Calculated maximum zone-centre phonon frequency without LO shift, bulk modulus, mean nearest-neighbour distance and shear modulus of crystals that contain platinum

The table lists the maximum zone-centre phonon frequency without LO shift, bulk modulus, mean nearest-neighbour distance and shear modulus of 10 crystals that contain platinum, calculated with MACE-MPA-0 in MACE.

| crystal | structure | max. phonon at Γ, no LO shift (cm⁻¹) | bulk modulus (GPa) | mean nearest-neighbour distance (Å) | shear modulus (GPa) |
|---|---|---|---|---|---|
| Pd3PtSi4 | R3 | 256.7 | 122 | 2.4898 | 14 |
| Ni3PtGe4 | R3 | 197.1 | 125 | 2.4899 | 19 |
| In4AuPt | R-3m | 132.2 | 65 | 2.8050 | 23 |
| CuPtSn2 | P-3m1 | 198.1 | 83 | 2.6917 | 23 |
| Al2Ni2Cu3Pt3 | Pm | 429.4 | 163 | 2.5472 | 61 |
| CoPt5Si5Ge | Pm | 366.7 | 191 | 2.4121 | 62 |
| NiAgPt2 | R-3m | 234.7 | 187 | 2.6574 | 62 |
| TaPt3 | Cu3Au type | 157.2 | 243 | 2.8203 | 68 |
| MnPt3O8 | C2/m | 611.4 | 138 | 2.0118 | 72 |
| AlAgPt2W12 | P2/m | 303.6 | 298 | 2.5566 | 93 |

The largest mean nearest-neighbour distance in the table belongs to TaPt3, the smallest mean nearest-neighbour distance to MnPt3O8. On the whole, a higher maximum zone-centre phonon frequency without LO shift goes with a smaller mean nearest-neighbour distance. The tendency does not hold for Al2Ni2Cu3Pt3 and Pd3PtSi4. Although Al2Ni2Cu3Pt3 has a higher maximum zone-centre phonon frequency without LO shift (429.4 cm⁻¹, compared with 256.7 cm⁻¹), its mean nearest-neighbour distance is larger: 2.5472 Å against 2.4898 Å.